## Calculated band gaps of crystals that contain nitrogen

We calculated the band gaps of 10 crystals that contain nitrogen. The method was DD-r2SCANH. The calculations ran in the unnamed code. Structure relaxation was done separately, with r2SCAN. Unlike the other values, the mean atomic mass is fixed by the formula.

\begin{tabular}{lrrr}
\hline
crystal & structure & mean atomic mass (u) & band gap (eV) \\
\hline
GaN & P4\_2/mnm & 41.87 & 3.71 \\
GaN & wurtzite & 41.87 & 3.69 \\
GaN & zinc blende & 41.87 & 3.48 \\
MgHfN2 & I4\_1/amd & 57.70 & 2.03 \\
Al2Ga3N5 & R3m & 33.32 & 4.42 \\
Hf3N4 & I-43d & 84.50 & 1.96 \\
CaTiN2 & P3m1 & 28.99 & 2.60 \\
TiCdN2 & P3m1 & 47.07 & 1.50 \\
AlGa4N5 & R3m & 37.59 & 3.91 \\
GaN & rock salt & 41.87 & 2.14 \\
\hline
\end{tabular}

The band gap ranges from 1.50 eV for TiCdN2 to 4.42 eV for Al2Ga3N5. Compare the band gap with the mean atomic mass. Where the band gap is larger, the mean atomic mass tends to be lower. An exception is GaN (P4_2/mnm). Its band gap of 3.71 eV is larger than the 2.60 eV of CaTiN2. Its mean atomic mass of 41.87 u is higher than the 28.99 u of CaTiN2. 6 crystals in the table contain gallium. Their mean band gap is 3.56 eV. The mean for the others is 2.02 eV.